**Computed mean nearest-neighbour distance, minimum direct gap and effective electron mass for crystals of three elements**

For 14 crystals of three elements, the mean nearest-neighbour distance, minimum direct gap and effective electron mass come from calculations with LDA in VASP. The table collects them. The mean atomic mass comes from the formula, not from the calculations.

| crystal | structure | mean atomic mass (u) | mean nearest-neighbour distance (Å) | minimum direct gap (eV) | electron mass (mₑ) |
|---|---|---|---|---|---|
| GaAl3As4 | P-43m | 56.29 | 2.440 | 1.2 | 0.14 |
| LiBeAs | P4/nmm | 30.29 | 2.396 | 1.3 | 0.31 |
| Ga7AsP6 | R3m | 53.49 | 2.340 | 1.3 | 0.31 |
| Sc3In2N5 | Immm | 43.45 | 2.223 | 1.0 | 0.28 |
| MgZrN2 | P3m1 | 35.89 | 2.064 | 2.9 | 0.81 |
| Sc5GaN6 | P-62m | 31.55 | 2.055 | 0.6 | 0.42 |
| HfGeO4 | Cmmm | 52.52 | 1.922 | 1.6 | 0.36 |
| AlInO3 | Cm | 37.96 | 1.887 | 2.2 | 0.28 |
| WTeO6 | P4mm | 50.93 | 1.865 | 1.4 | 0.30 |
| AlBN2 | R-3m | 16.45 | 1.850 | 3.6 | 0.45 |
| La2Si3O9 | P6_3/m | 36.15 | 1.723 | 4.6 | 1.22 |
| SiGeO4 | P2_1 | 27.45 | 1.658 | 4.2 | 0.53 |
| SbPO5 | C2/c | 33.25 | 1.644 | 3.0 | 0.67 |
| B3AsO6 | C2 | 20.33 | 1.407 | 5.0 | 1.22 |

B3AsO6 has the largest minimum direct gap in the table, 5.0 eV. Sc5GaN6 has the smallest, 0.6 eV. As a tendency, the mean nearest-neighbour distance is smaller in crystals whose minimum direct gap is larger. An exception to the trend: LiBeAs has a larger minimum direct gap than Sc5GaN6 (1.3 eV against 0.6 eV), but a larger mean nearest-neighbour distance (2.396 Å against 2.055 Å). MgZrN2 and WTeO6 also break the trend. MgZrN2 has the larger minimum direct gap (2.9 eV against 1.4 eV), but its mean nearest-neighbour distance is larger (2.064 Å against 1.865 Å). The mean minimum direct gap is 1.0 eV for the 3 crystals that contain gallium, and 2.8 eV for the others.